Here we give the electron affinity, minimum direct gap and ionisation energy for 13 films with (11-20) faces that contain oxygen. These are calculated values, obtained with PBEsol in SIESTA.

| crystal | crystal structure | film | electron affinity (eV) | minimum direct gap (eV) | ionisation energy (eV) |
|---|---|---|---|---|---|
| Li2NbBiO6(11-20) | R-3 | 10.4 Å | 6.27 | 0.896 | 7.13 |
| ZnCdO2(11-20) | P3m1 | 16.8 Å | 4.96 | 0.483 | 5.44 |
| AlInO3(11-20) | R3c | 5.2 Å | 4.80 | 1.651 | 6.45 |
| InAgO2(11-20) | R-3m | 8.2 Å | 4.53 | 0.506 | 5.03 |
| MgZnCdO3(11-20) | P3m1 | 7.7 Å | 4.12 | 1.032 | 5.08 |
| TaAgO3(11-20) | R-3c | 8.2 Å | 4.07 | 1.826 | 5.86 |
| LiNbO3(11-20) | R3c | 10.3 Å | 3.90 | 3.036 | 6.94 |
| AlAgO2(11-20) | P6_3/mmc | 5.8 Å | 3.89 | 1.591 | 5.48 |
| MgAlInO4(11-20) | R3m | 4.9 Å | 3.88 | 1.715 | 5.60 |
| RbBrO3(11-20) | R3m | 12.3 Å | 3.06 | 3.523 | 6.59 |
| MgO(11-20) | wurtzite | 8.3 Å | 2.33 | 3.092 | 5.42 |
| LaYO3(11-20) | P-3m1 | 5.7 Å | 0.87 | 2.962 | 3.66 |
| La2LuYO6(11-20) | P3m1 | 7.5 Å | 0.77 | 3.283 | 4.05 |

Crystals with a larger minimum direct gap tend to have a smaller electron affinity, though not without exceptions. The rule does not hold for every pair. Although AlInO3(11-20) has the larger minimum direct gap (1.651 eV, compared with 1.032 eV for MgZnCdO3(11-20)), its electron affinity of 4.80 eV is larger than the 4.12 eV of MgZnCdO3(11-20). The largest minimum direct gap in the table, 3.523 eV, is found for RbBrO3(11-20). At the other end, ZnCdO2(11-20) has the smallest minimum direct gap, 0.483 eV.